This table gives calculated values of the formation energy and volume per atom for 13 crystals of three elements. The calculations were carried out with LDA in SIESTA 5.4.2. While the other quantities were calculated, the mean atomic mass is obtained simply from the formula.

| crystal | structure | mean atomic mass (u) | formation energy (eV/atom) | volume per atom (Å³) |
|---|---|---|---|---|
| ZrSnSe4 | Cmmm | 88 | −0.676 | 26.15 |
| ScNbO4 | Pc | 34 | −3.573 | 10.44 |
| Rb2TeCl6 | Fm-3m | 57 | −1.616 | 26.80 |
| CdZnS2 | P3m1 | 60 | −0.726 | 21.44 |
| Nb3WC4 | Pm-3m | 64 | −0.449 | 10.67 |
| NaBO2 | I-42d | 16 | −2.623 | 8.21 |
| TiTa2Si6 | C222 | 64 | −0.630 | 13.86 |
| MgSnO3 | cubic perovskite | 38 | −1.744 | 12.64 |
| Zr2CN | C2/m | 52 | −1.746 | 12.12 |
| Cu2SeS | P3m1 | 60 | −0.133 | 17.43 |
| TaNO | C2/m | 70 | −2.418 | 13.11 |
| Cs2CuCl4 | I4/mmm | 67 | −1.693 | 27.25 |
| AlPbTe | R-3m | 121 | −0.012 | 30.82 |

Crystals with a higher mean atomic mass tend to have a larger volume per atom as well, although the relation is not strict. The comparison of TaNO with Rb2TeCl6 runs against this pattern. Although TaNO has a higher mean atomic mass (70 u versus 57 u), its volume per atom of 13.11 Å³ is smaller than that of Rb2TeCl6 (26.80 Å³). Grouping the table shows a difference in volume per atom: a mean of 11.10 Å³ for the 4 crystals that contain oxygen, and 20.73 Å³ for the rest. The volume per atom ranges from 8.21 Å³ for NaBO2 to 30.82 Å³ for AlPbTe.